**The gap between filled and empty levels and maximum atomic spin moment of point defects in crystals that contain oxygen**

What follows is a table of gap between filled and empty levels and maximum atomic spin moment for 13 point defects in crystals that contain oxygen, all of it calculated with PBE in SIESTA. All structures were first relaxed with PBEsol, and the calculations start from those.

\begin{tabular}{lrrrr}
\hline
crystal & crystal structure & defect & gap between filled and empty levels (eV) & max. spin moment of an atom (μB) \\
\hline
LiInO2 & R-3m & N-doped, cell of 28 atoms & 0.440 & 0.6 \\
Li7BiO6 & R3 & Cl-doped, cell of 28 atoms & 0.000 & 0.2 \\
YVO4 & I4\_1/amd & V-on-Y antisite, cell of 36 atoms & 0.816 & 1.8 \\
ScZnInO4 & R3m & Sc vacancy, cell of 27 atoms & 0.000 & 0.6 \\
ZnCdSn2O6 & R3 & Cd vacancy, cell of 39 atoms & 0.000 & 0.2 \\
SiO2 & Ima2 & Si vacancy, cell of 47 atoms & 0.548 & 0.9 \\
Zr2HfGeO8 & Pm & Nb-doped, cell of 24 atoms & 0.133 & 0.6 \\
Sc2AlGaO6 & R3 & Sc vacancy (site 1 of 2), cell of 39 atoms & 0.000 & 0.4 \\
Al2O3 & R-3c & 16.7\% P & 0.529 & 0.6 \\
LiNbZnO4 & P4\_122 & Zn vacancy, cell of 27 atoms & 0.000 & 0.3 \\
Mg3Zn2O5 & R-3m & Zn vacancy, cell of 39 atoms & 0.000 & 0.2 \\
LiNbO3 & R-3 & Pb-doped, cell of 40 atoms & 0.121 & 0.3 \\
Li7TaO6 & R3 & 8.33\% N & 0.520 & 0.7 \\
\hline
\end{tabular}

The 4 crystals that contain zinc have a mean gap between filled and empty levels of 0.000 eV, the others one of 0.345 eV. I see a general tendency for the maximum atomic spin moment to be larger when the gap between filled and empty levels is larger. It is a tendency, not a law. The tendency does not hold for Pb-doped LiNbO3 compared with the Sc vacancy in ScZnInO4. Although the gap between filled and empty levels of Pb-doped LiNbO3 is larger (0.121 eV against 0.000 eV), its maximum atomic spin moment, 0.3 μB, is smaller than the 0.6 μB of the Sc vacancy in ScZnInO4.